**Results for crystals of space group R-3m: density of states near the Fermi level, volume per atom and density**

For 9 crystals of space group R-3m, the following table gives the density of states near the Fermi level, volume per atom and density as calculated with rSCAN in VASP. The mean atomic mass in the table is not a result of the calculations but follows from the formula.

```
crystal,DOS within 0.2 eV of the Fermi level (states/eV per atom),volume per atom (Å³),mean atomic mass (u),density (g/cm³)
Ti2CN,0.32,9.803,30.44,5.16
Ru2N,1.05,11.005,72.05,10.87
Hf2CN,0.21,11.947,95.75,13.31
Zr2CN,0.25,12.548,52.12,6.90
In2CN,0.34,13.169,63.91,8.06
Al4CoAgRu2,0.39,13.294,59.61,7.45
Al4AgPtRu2,0.56,13.988,76.63,9.10
In4CoAu,0.56,21.487,119.20,9.21
Bi,0.08,36.891,208.98,9.41
```

On the whole, the density rises with the mean atomic mass, with some exceptions. The tendency does not hold for In4CoAu and Ru2N. With 119.20 u against 72.05 u, In4CoAu has the higher mean atomic mass, yet its density is lower: 9.21 g/cm³ against 10.87 g/cm³. Heavier atoms alone would make In4CoAu denser than Ru2N. The larger room they take up, 21.487 Å³ per atom compared with 11.005 Å³, reverses this and makes In4CoAu the less dense of the two.